# The band gap and effective electron mass of crystals of space group I-4

This table covers 12 crystals of space group I-4. It shows band gap and effective electron mass. These were computed with PBE, using GPAW. The structures used here were not relaxed with the same method. They had been relaxed with PBEsol first. The mean atomic mass comes straight from the formula. It is not an output of the calculations. These results say nothing about whether each crystal can be made. A few of them are known only on paper.

| crystal | band gap (eV) | electron mass (mₑ) | mean atomic mass (u) |
|---|---|---|---|
| HfSnSe4 | 0.846 | 0.595 | 102.18 |
| ZrHf2TiO8 | 3.481 | 2.974 | 52.01 |
| BaW2PbO8 | 3.612 | 1.175 | 70.02 |
| Ga4InAs4P | 0.598 | 0.038 | 72.44 |
| Ga4InN5 | 1.281 | 0.126 | 46.37 |
| GeSnS4 | 2.112 | 0.369 | 53.26 |
| TiSnSe4 | 0.470 | 0.627 | 80.41 |
| LiIn2AuSe4 | 0.390 | 0.064 | 93.68 |
| SiPbO4 | 1.924 | 0.779 | 49.88 |
| Ga4InAs5 | 0.342 | 0.021 | 76.83 |
| BPSe4 | 0.970 | 0.850 | 59.61 |
| ZrSnSe4 | 0.804 | 0.682 | 87.64 |

For BaW2PbO8 the band gap is 3.612 eV. No crystal in the table goes above that. For Ga4InAs5 it is 0.342 eV, and none goes below. Now compare effective electron mass and band gap. Crystals with a larger effective electron mass mostly have a larger band gap as well. This is a tendency, not a strict rule. Not every pair follows the trend. For TiSnSe4 the effective electron mass is 0.627 mₑ and the band gap is 0.470 eV. For Ga4InN5 they are 0.126 mₑ and 1.281 eV. So TiSnSe4 has the larger effective electron mass, but its band gap is smaller. We see the same kind of exception for BPSe4 and GeSnS4. The effective electron mass is larger for BPSe4 (0.850 mₑ) than for GeSnS4 (0.369 mₑ). The band gap does not follow. It is smaller for BPSe4 (0.970 eV) than for GeSnS4 (2.112 eV). In this table, 3 crystals contain oxygen. Their mean band gap is 3.006 eV. The remaining crystals average 0.868 eV. Here is a simple series: TiSnSe4 0.470 eV, ZrSnSe4 0.804 eV, HfSnSe4 0.846 eV. Going down the group, the band gap increases every time.